## Calculated density and mean nearest-neighbour distance of crystals that contain aluminium

The following table gives density and mean nearest-neighbour distance for 10 crystals that contain aluminium. The values were obtained from rigid-ion Morse calculations performed with LAMMPS.

| crystal | structure | density (g/cm³) | mean nearest-neighbour distance (Å) |
|---|---|---|---|
| LiAl5O8 | Pmna | 3.7 | 1.7890 |
| BaTiAl2O6 | P2_1/m | 4.3 | 1.8222 |
| MgAl2O4 | R3m | 3.6 | 1.8507 |
| SrCa3Al6O13 | R3m | 2.8 | 1.8572 |
| ScAlCu2O4 | P-3m1 | 4.8 | 1.8917 |
| ScAlO3 | I4/mcm | 4.0 | 1.9177 |
| CaZrAl2O6 | R32 | 4.7 | 1.9437 |
| SrAl2SnO6 | I-42m | 5.7 | 1.9834 |
| SrZrAl2O6 | I-42m | 5.3 | 1.9898 |
| BaAl2SnO6 | I-42m | 6.2 | 2.0176 |

As a rule, though not without exception, the crystals with a larger mean nearest-neighbour distance also show a higher density. The tendency does not hold for SrCa3Al6O13 and LiAl5O8. Although SrCa3Al6O13 has a larger mean nearest-neighbour distance (1.8572 Å, against 1.7890 Å for LiAl5O8), its density of 2.8 g/cm³ is lower than the 3.7 g/cm³ of LiAl5O8.